Calculated volume per atom and maximum atomic spin moment of 9 crystals of space group Fm-3m (PBE+U, VASP). Mean atomic masses follow from the formulas, not from the calculations.

```
crystal    volume per atom (Å³)  mean atomic mass (u)  max. spin moment of an atom (μB)
KGd3F10                   15.04                  50.1                              6.84
Ba2GdSbO6                 15.74                  65.0                              6.83
CrTl2AgF6                 17.01                  68.3                              2.93
RbGd3F10                  15.20                  53.4                              6.84
Ba2GdReO6                 15.44                  71.4                              6.88
K3CrF6                    17.66                  28.3                              2.91
Ca2GdBiO6                 15.89                  54.2                              6.83
RbFeCu2F6                 18.11                  38.2                              4.42
NaGd3F10                  14.81                  48.9                              6.83
```

As the maximum atomic spin moment rises, the volume per atom mostly falls. The trend does not hold for Ba2GdReO6 and NaGd3F10. Ba2GdReO6 has the larger maximum atomic spin moment, 6.88 μB against 6.83 μB, but its volume per atom is larger, 15.44 Å³ against 14.81 Å³. RbFeCu2F6 has the largest volume per atom (18.11 Å³), NaGd3F10 the smallest volume per atom (14.81 Å³).